# A look at band gaps in crystals that contain hydrogen

Calculations with PBE+D3(BJ), run in Quantum ESPRESSO, supplied the band gaps of the 11 crystals that contain hydrogen collected in the table below. The geometry of each crystal came from an earlier relaxation with PBE, a method other than the one used for the values here. The mean atomic mass listed in the table is not a result of the calculations. It follows directly from the chemical formula.

```
crystal             band gap (eV)  mean atomic mass (u)
InHClF (Pmmm)                0.00                  42.6
InHCl2 (P4/mmm)              0.00                  46.7
Na3AsP2H18 (P-3m1)           0.00                   9.3
NaPH6 (R-3m)                 0.42                   7.5
InHF2 (P4/mmm)               0.96                  38.5
CsH (CsCl type)              2.61                  67.0
NaHO (P2_1/m)                2.88                  13.3
CsAgH4SO5 (Cm)               3.03                  29.7
RbNaHI (P4mm)                3.29                  59.1
CsLiH4SO5 (Cm)               4.46                  21.3
AlHO2 (Pmn2_1)               5.70                  15.0
```

In this set of crystals, the mean atomic mass does not appear to depend in any clear way on the band gap. Taken as a group, the 4 crystals that contain oxygen reach an average band gap of 4.02 eV, whereas the rest average 1.04 eV. Band gaps calculated with PBE+D3(BJ) are usually smaller than the measured ones.